## Crystals that contain indium: effective hole mass and minimum direct gap

WC calculations in GPAW 26.7.0 gave the effective hole mass and minimum direct gap listed here for 10 crystals that contain indium. Structures: relaxed with PBEsol before these calculations. No calculation is needed for the mean atomic mass: the formula gives it.

```
crystal     structure  hole mass (mₑ)  minimum direct gap (eV)  mean atomic mass (u)
Al3InO6            R3             2.1                     3.73                  29.2
InCo3O6            R3             3.9                     0.54                  38.8
ScInO3            R32             1.4                     3.08                  41.6
ScInO3           C2/m             2.7                     2.96                  41.6
AlGaIn2O6       P-6m2             1.8                     2.13                  42.2
ScInN2          P-3m1             0.4                     1.09                  46.9
CsInO2       P6_3/mmc             0.8                     2.12                  69.9
AlGaInAs3        Imm2             0.1                     0.44                  72.7
Ba2InSbS5      Cmc2_1             0.7                     1.66                  74.6
Ba2InSbTe5     Cmc2_1             0.4                     0.79                 127.7
```

Broadly, effective hole mass and mean atomic mass run opposite, so a larger effective hole mass usually means a lower mean atomic mass. Compare Ba2InSbS5 and ScInN2: the effective hole mass is 0.7 mₑ against 0.4 mₑ, so larger for Ba2InSbS5, but the mean atomic mass of Ba2InSbS5, 74.6 u, is higher than the 46.9 u of ScInN2. The effective hole mass is largest for InCo3O6, at 3.9 mₑ, and smallest for AlGaInAs3, at 0.1 mₑ.

Such calculations cannot tell whether each of these crystals can be made. Some exist only on paper.